For 10 films that contain aluminium, the table gives the minimum direct gap, electron affinity and ionisation energy. These values come from calculations with PBEsol+D3(BJ), carried out in SIESTA 5.4.2. The crystal structures were relaxed beforehand with PBEsol.

```
crystal             crystal structure    film  minimum direct gap (eV)  electron affinity (eV)  ionisation energy (eV)
Na3AlGeSe(010)                   Ima2  13.8 Å                      0.8                    1.61                   2.168
NaAlO2(11-20)                    R-3m   4.3 Å                      2.4                    2.29                   4.649
Al2O3(100)                       C2/m   5.8 Å                      4.2                    2.97                   7.141
AlN(10-10)                   wurtzite   5.4 Å                      2.7                    3.11                   5.776
Al3SbAs2(100)                    Imm2   4.1 Å                      1.9                    3.58                   5.344
AlGa2Sb3(100)                    Imm2   4.3 Å                      1.4                    3.63                   4.827
AlIn4As5(11-20)                   R3m   8.5 Å                      1.1                    3.86                   5.007
Al2GaIn2As5(11-20)                R3m   8.3 Å                      1.4                    3.94                   5.073
Al3GaInAs5(100)                  Imm2   8.1 Å                      1.4                    4.10                   5.025
AlGaO3(11-20)                     R3c   9.8 Å                      2.2                    4.85                   7.077
```

The largest minimum direct gap in the table belongs to Al2O3(100), at 4.2 eV, and the smallest to Na3AlGeSe(010), at 0.8 eV. If we compare the minimum direct gap with the ionisation energy, we find that the two rise together for the most part. NaAlO2(11-20) does not fit this tendency: its minimum direct gap is larger than that of Al2GaIn2As5(11-20) (2.4 eV against 1.4 eV), yet its ionisation energy is lower (4.649 eV against 5.073 eV). Grouping by whether they contain oxygen, we find a mean minimum direct gap of 2.9 eV for the 3 that do and 1.5 eV for those that do not.